For 14 crystals that contain rhodium, the table gives the densities of states near the Fermi level. These are calculated values, obtained with PBEsol in CP2K. We did not relax the structures with the same method: that step had already been done with r2SCAN. Unlike the other columns, the mean atomic mass needs no calculation of this kind, since the formula alone fixes it.

```
crystal,structure,mean atomic mass (u),DOS within 0.2 eV of the Fermi level (states/eV per atom)
Al3NiPtRh,P4mm,73,0.37
Al3NiCuRh,Amm2,51,0.37
PdRh5,P-3m1,103,1.39
LaRhGe3,I4mm,92,0.32
Al4CoPtRh2,P4/mmm,71,0.44
NbAl5Rh4,P4/mmm,64,0.30
NbRh,P4/mmm,98,0.81
NbRh,Pmma,98,1.01
Al3Rh,P6_3/mmc,46,0.21
TaRh6Mo,P-6m2,112,0.69
RhGe,wurtzite,88,0.49
In6Rh,P4/mmm,113,0.48
RhGe,Pnma,88,0.48
LaRh3B2,P6/mmm,78,0.55
```

The density of states near the Fermi level is highest for PdRh5, at 1.39 states/eV per atom, and lowest for Al3Rh, at 0.21 states/eV per atom. If we compare two crystals, the one with the higher density of states near the Fermi level will in most cases also have the higher mean atomic mass. NbRh (P4/mmm) and In6Rh go against the tendency. Although the density of states near the Fermi level of NbRh (P4/mmm) is higher (0.81 states/eV per atom versus 0.48 states/eV per atom), its mean atomic mass is lower than that of In6Rh (98 u versus 113 u). Compare also Al4CoPtRh2 with LaRhGe3: with 0.44 states/eV per atom against 0.32 states/eV per atom, the density of states near the Fermi level of Al4CoPtRh2 is higher, and still the mean atomic mass of Al4CoPtRh2 is lower, at 71 u against 92 u for LaRhGe3. The 5 crystals that contain aluminium have a mean density of states near the Fermi level of 0.34 states/eV per atom, the others one of 0.69 states/eV per atom.